The table below lists 9 point defects in crystals that contain oxygen. For each crystal it gives the change in volume per atom, substitution energy and distance to the site's neighbours. All values were calculated with SevenNet-0 in SevenNet.

```
crystal    crystal structure                      defect  change in volume (%)  substitution energy (eV)  mean distance to neighbours (Å)
AlAgO2                  R-3m  Ga-doped, cell of 28 atoms                 1.219                     2.913                            2.010
GeSnO4               P-42_1m  Ta-doped, cell of 24 atoms                 0.850                    -3.200                            2.017
HfSnO4                  Cmmm  Cl-doped, cell of 24 atoms                 6.043                     3.584                            2.508
Al2CuAgO4              P-6m2   H-doped, cell of 32 atoms                 0.622                     3.992                            1.989
Y2TaNbO8                  C2  Br-doped, cell of 24 atoms                 7.683                     4.742                            2.647
ZnO                 wurtzite  Be-doped, cell of 36 atoms                -2.960                    -2.114                            1.722
GaInCu2O4              P-3m1  Mg-doped, cell of 32 atoms                 0.988                    -1.597                            2.163
TaNb3O8                 Cmmm  Cl-doped, cell of 24 atoms                 4.226                     2.426                            2.546
Mg2ZnCdO4                 Cm  In-doped, cell of 32 atoms                 2.597                     2.841                            2.134
```

The distance to the site's neighbours and the change in volume per atom tend to move together. Where the distance to the site's neighbours is larger, the change in volume per atom is usually larger too. A few crystals may not follow this. Here is one exception. The distance to the site's neighbours of Ta-doped GeSnO4 is 2.017 Å, and that of Ga-doped AlAgO2 is 2.010 Å. So Ta-doped GeSnO4 has the larger distance to the site's neighbours. But the change in volume per atom of Ta-doped GeSnO4 is smaller: 0.850 %, compared with 1.219 % for Ga-doped AlAgO2. We treat only neutral defects. The defect energies are given for exchange of atoms with the pure elements.